# Computed surface energy and mean nearest-neighbour distance across films with (11-20) faces

Calculated with PET-MAD-S 1.6 in UPET, the surface energy and mean nearest-neighbour distance of 11 films with (11-20) faces are collected in the table below.

```
crystal	crystal structure	film	surface energy (J/m²)	mean nearest-neighbour distance (Å)
RuMo(11-20)	WC type	6.9 Å	2.90	2.612
In5SbAsP3(11-20)	R3m	6.5 Å	0.64	2.582
AlIr(11-20)	R-3m	4.2 Å	2.33	2.540
AlCu(11-20)	R-3m	8.2 Å	1.39	2.526
Mg4CdSe5(11-20)	R3m	4.3 Å	0.43	2.505
MgZnSe2(11-20)	P3m1	8.3 Å	0.43	2.439
GePb3C2(11-20)	P3m1	6.0 Å	-0.09	2.178
WMoC(11-20)	P3m1	7.6 Å	3.40	2.067
NbVN2(11-20)	P3m1	7.8 Å	1.71	1.893
GaAlN2(11-20)	P3m1	7.9 Å	2.19	1.855
SiC2(11-20)	P3m1	8.8 Å	2.27	1.663
```

No clear link between the surface energy and the mean nearest-neighbour distance appears in these data. RuMo(11-20) has the largest mean nearest-neighbour distance, 2.612 Å, while SiC2(11-20) has the smallest, 1.663 Å.